# Crystals of two elements: band gap and effective electron mass

I calculated the band gap and effective electron mass of 10 crystals of two elements with mBJ, using VASP, and the values are collected in the table below. The atomic positions and cells were taken from a prior PBEsol relaxation. The mean atomic mass is not something I calculated. It follows directly from the formula.

```
crystal,structure,band gap (eV),mean atomic mass (u),electron mass (mₑ)
TiO2,I4_1/amd,3.21,27,0.84
Ta2O5,Pbam,4.26,63,0.81
SiO2,I-42d,9.05,20,0.65
AlF3,R-3c,11.30,21,0.63
CO2,P6_3/mmc,4.82,15,0.53
Si3N4,P6_3/m,5.79,20,0.52
K2S,Pnma,4.85,37,0.46
In2O3,R-3c,3.14,56,0.28
CdS,wurtzite,2.74,72,0.25
Sb3N5,Cmcm,1.04,54,0.13
```

Where the mean atomic mass is higher, the band gap is mostly smaller. I'd point out AlF3 and CO2 as a counterexample. AlF3 has a mean atomic mass of 21 u and CO2 one of 15 u, while their band gaps are 11.30 eV and 4.82 eV, so the band gap of AlF3 is larger.